### Calculated mean nearest-neighbour distance and surface energy of films with (010) faces

The table lists mean nearest-neighbour distance and surface energy for 7 films with (010) faces. All values were calculated with PET-OMAD-S in UPET 0.3.1.

```
crystal        crystal structure    film  mean nearest-neighbour distance (Å)  surface energy (J/m²)
WMo(010)                    Pmm2  15.6 Å                                 2.68                    3.3
TiW2(010)                   Cmmm  20.2 Å                                 2.67                    2.7
HfNi(010)                   Cmcm  14.6 Å                                 2.59                    1.6
WMoSi3Ge(010)               Amm2   9.1 Å                                 2.54                    2.0
ZrTiSi2(010)              P2_1/m   5.6 Å                                 2.49                    2.0
TiGeO4(010)                 Cmmm  13.0 Å                                 1.86                    0.9
TiO2(010)                   Pbca  13.8 Å                                 1.86                    1.0
```

On the whole, mean nearest-neighbour distance follows surface energy: where the surface energy is higher, the mean nearest-neighbour distance tends to be larger. ZrTiSi2(010) and HfNi(010) go against this: ZrTiSi2(010) has the higher surface energy of the two (2.0 J/m² against 1.6 J/m²), yet its mean nearest-neighbour distance is smaller, 2.49 Å against 2.59 Å.